I calculated the distance to the site's neighbours, substitution energy and change in volume per atom of 10 bismuth-doped crystals that contain oxygen with MACE-MPA-0+D3(BJ), using MACE, and collected the results in the table below.

```
crystal    crystal structure                                                                defect  mean distance to neighbours (Å)  substitution energy (eV)  change in volume (%)
SrTiO3                P4/mmm  Bi-doped, −0.75% biaxial strain in the (001) plane, cell of 40 atoms                            2.062                     8.695                  1.88
MgGa2O4               spinel                                            Bi-doped, cell of 28 atoms                            2.194                     5.210                  5.33
SiGeO4                C222_1                                            Bi-doped, cell of 24 atoms                            2.132                     3.288                  7.31
MgZnO2                P4/mmm     Bi-doped, +3% biaxial strain in the (001) plane, cell of 32 atoms                            2.330                     3.472                  3.70
ZrSiGe2O8               C2/m                                            Bi-doped, cell of 48 atoms                            2.149                     7.398                  1.13
TiO2                    Pbcn                                            Bi-doped, cell of 24 atoms                            2.214                     6.276                  5.20
Ca3SnO                 Pm-3m                                            Bi-doped, cell of 40 atoms                            3.460                     0.022                  0.18
Mg2GeO4               spinel                                            Bi-doped, cell of 56 atoms                            2.168                     2.428                  3.00
Te6Br2O11               Cmcm                                            Bi-doped, cell of 38 atoms                            2.223                    -0.527                  0.83
Cd2SeSO8                  Pm                                            Bi-doped, cell of 24 atoms                            2.369                     0.289                  1.72
```

As a rule, the substitution energy is lower where the distance to the site's neighbours is larger, though not in every case. Against this tendency, the substitution energy of Bi-doped TiO2 (6.276 eV) is higher than that of Bi-doped SiGeO4 (3.288 eV), although Bi-doped TiO2 has a larger distance to the site's neighbours (2.214 Å against 2.132 Å). I see the same kind of exception for Bi-doped MgZnO2 and Bi-doped Mg2GeO4. With 2.330 Å, Bi-doped MgZnO2 has a larger distance to the site's neighbours than Bi-doped Mg2GeO4 with 2.168 Å, but its substitution energy of 3.472 eV is higher than the 2.428 eV of Bi-doped Mg2GeO4. Bi-doped TiO2 and Bi-doped Te6Br2O11 have nearly the same distance to the site's neighbours (2.214 Å and 2.223 Å), but clearly different substitution energy: 6.276 eV against -0.527 eV. The substitution energy ranges from -0.527 eV for Bi-doped Te6Br2O11 up to 8.695 eV for Bi-doped SrTiO3. I treat every defect as neutral, and the energies are given for exchange of atoms with the pure elements.